**Lattice parameter b, density, mean nearest-neighbour distance and lattice parameter c of crystals of space group Pnma that contain palladium**

The following table contains calculated lattice parameter b, density, mean nearest-neighbour distance and lattice parameter c for 9 crystals of space group Pnma that contain palladium. The calculations used PET-OMat-S as implemented in UPET 0.3.1.

| crystal | b (Å) | density (g/cm³) | mean nearest-neighbour distance (Å) | c (Å) |
|---|---|---|---|---|
| CoPdAs | 3.6979 | 9.649 | 2.386 | 6.8908 |
| Pd2Ge | 3.9036 | 10.193 | 2.508 | 7.6470 |
| PdGe | 3.5781 | 8.940 | 2.518 | 6.3528 |
| GaPd2 | 4.1017 | 10.404 | 2.577 | 7.8790 |
| ZnPd2 | 4.1913 | 10.391 | 2.609 | 7.8553 |
| MnPd2 | 4.1257 | 9.796 | 2.654 | 8.0743 |
| PdSn | 3.9041 | 9.386 | 2.707 | 6.4083 |
| InPd2 | 4.2596 | 10.649 | 2.757 | 8.3868 |
| ThPd | 4.6048 | 11.403 | 3.007 | 5.8673 |

Where the lattice parameter b is larger, the density is mostly higher too. Although ZnPd2 has a larger lattice parameter b than GaPd2 (4.1913 Å and 4.1017 Å), its density of 10.391 g/cm³ is lower than the 10.404 g/cm³ of GaPd2. ThPd has the highest density in the table, 11.403 g/cm³. The lowest value, 8.940 g/cm³, belongs to PdGe.